### Band gaps of crystals of three elements

Using VASP with LAK, we computed the band gaps of 11 crystals of three elements. The table gives the values. Before these calculations, all structures had already been relaxed with r2SCAN. The mean atomic mass needed no calculation beyond the formula.

\begin{tabular}{lrr}
\hline
crystal & band gap (eV) & mean atomic mass (u) \\
\hline
K2BrCl (Cm) & 5.12 & 48 \\
Al4InN5 (R-3m) & 3.99 & 29 \\
Na3SbS4 (I-43m) & 2.72 & 40 \\
NaSbO3 (Cmcm) & 1.90 & 39 \\
NbV3O10 (Pm) & 1.64 & 29 \\
Ga4InN5 (R-3m) & 1.45 & 46 \\
ZrHf6N7 (C2/m) & 0.00 & 90 \\
In6PN5 (P3m1) & 0.00 & 66 \\
TaNbN2 (Pmma) & 0.00 & 75 \\
CaInGe (P-62m) & 0.00 & 76 \\
Cu12Sn3Sb (Pmm2) & 0.00 & 78 \\
\hline
\end{tabular}

In most cases, the crystals with the larger band gap showed the lower mean atomic mass. Comparing K2BrCl with NbV3O10 gave an exception. K2BrCl had a larger band gap, 5.12 eV against 1.64 eV, and still a mean atomic mass that was higher, 48 u against 29 u.